### Crystals of space group Pmmm that contain gallium, with lattice parameter a and Debye temperature

The table lists lattice parameter a and Debye temperature for 9 crystals of space group Pmmm that contain gallium. All values were calculated with PET-OMat-S in UPET 0.3.1.

```
crystal    a (Å)  elastic Debye temperature (K)
HfVGa4     2.844                            306
HfTiGa4    2.928                            310
Sc2AlGaN4  3.092                            829
YSc2GaN4   3.209                            642
Sc4GaInN6  3.197                            671
HfTaGa4    2.904                            295
HfNbGa4    2.904                            312
HfCrGa4    2.924                            250
Sc3GaN4    3.159                            753
```

Where the Debye temperature is higher, the lattice parameter a is usually larger as well. The trend is not followed by Sc2AlGaN4 and YSc2GaN4. The Debye temperature of Sc2AlGaN4 is higher (829 K, against 642 K for YSc2GaN4), while the lattice parameter a of Sc2AlGaN4, at 3.092 Å, is smaller than the 3.209 Å of YSc2GaN4. The lattice parameter a ranges from 2.844 Å for HfVGa4 to 3.209 Å for YSc2GaN4.